Calculated values of electron affinity, band gap and ionisation energy for films that contain caesium

In the following table you will find 7 films that contain caesium together with their electron affinity, band gap and ionisation energy. All of these numbers were calculated with PBEsol in Quantum ESPRESSO 7.5.

| crystal | crystal structure | film | electron affinity (eV) | band gap (eV) | ionisation energy (eV) |
|---|---|---|---|---|---|
| CsHF2(100) | I4/mcm | 6.1 Å | 1.208 | 6.428 | 7.6 |
| CsRbSe(100) | P4/nmm | 5.7 Å | 1.416 | 1.625 | 3.0 |
| Cs2Se(001) | Pnma | 21.4 Å | 1.190 | 1.724 | 2.9 |
| CsLaCdN2(100) | Cmc2_1 | 7.4 Å | 2.262 | 0.298 | 2.6 |
| CsRb3CuIrC4(11-20) | P3m1 | 10.9 Å | 1.266 | 0.660 | 1.9 |
| Cs2SnCl6(110) | Fm-3m | 3.7 Å | 3.882 | 3.127 | 7.0 |
| Cs2PtH6(110) | Fm-3m | 9.4 Å | 1.474 | 3.698 | 5.2 |

There is no clear tendency linking the band gaps and the electron affinities of these crystals.